## Point defects in crystals that contain phosphorus compared by distance to the site's neighbours and substitution energy

We ran PBEsol calculations in VASP 6.6.1 for 18 point defects in crystals that contain phosphorus, and the table gives their distance to the site's neighbours and substitution energy.

| crystal | crystal structure | defect | mean distance to neighbours (Å) | substitution energy (eV) |
|---|---|---|---|---|
| Al3P2N | C222 | O-doped, cell of 24 atoms | 2.06 | -1.423 |
| Ga3AsPN | P3m1 | S-doped, cell of 24 atoms | 2.39 | -0.844 |
| Ga6PN5 | P3m1 | O-doped, cell of 36 atoms | 2.06 | -0.723 |
| Au2P3 | C2/m | Pd-doped, cell of 30 atoms | 2.31 | -0.253 |
| In2SbP | R3m | Mg-doped, cell of 28 atoms | 2.67 | -0.124 |
| TaNb3P4 | Pmm2 | Zr-doped, −1.2% biaxial strain in the (010) plane, cell of 32 atoms | 2.56 | -0.064 |
| ScP | rock salt | Hf-doped, cell of 32 atoms | 2.61 | -0.009 |
| In2AsP | R3m | Mg-doped, cell of 28 atoms | 2.56 | 0.128 |
| Cd2PCl | R3m | Se-doped, +2.4% biaxial strain in the (0001) plane, cell of 28 atoms | 2.67 | 0.233 |
| AlIn5As4P2 | Pmm2 | Zn-doped, cell of 24 atoms | 2.43 | 0.509 |
| GaP | wurtzite | In-doped, cell of 36 atoms | 2.50 | 0.570 |
| GaAlP2 | P-4m2 | Se-doped, cell of 32 atoms | 2.53 | 0.593 |
| AlGaSbP | R3m | Sn-doped, cell of 28 atoms | 2.73 | 0.992 |
| In3AsP2 | Pmm2 | Ge-doped, cell of 24 atoms | 2.60 | 1.222 |
| Al2In4PN5 | Cm | Ga-doped, cell of 24 atoms | 2.02 | 1.375 |
| Mg3AsP | Pmm2 | Ag-doped, cell of 30 atoms | 2.69 | 1.520 |
| AlInAsP | Pmm2 | Sn-doped, cell of 32 atoms | 2.64 | 1.689 |
| AlGa3P2N2 | P3m1 | C-doped, cell of 32 atoms | 2.01 | 1.923 |

Sn-doped AlGaSbP tops the table in distance to the site's neighbours with 2.73 Å, while C-doped AlGa3P2N2 comes last with 2.01 Å. Knowing the distance to the site's neighbours of a crystal in this table tells little about its substitution energy.

For the 5 crystals that contain nitrogen, the mean distance to the site's neighbours is 2.11 Å. For all other crystals it is 2.58 Å. For Mg-doped In2SbP and Ag-doped Mg3AsP the distance to the site's neighbours is almost the same, 2.67 Å and 2.69 Å, but the substitution energies differ clearly, at -0.124 eV and 1.520 eV. The defects are neutral, and their energies refer to atoms exchanged with the pure elements.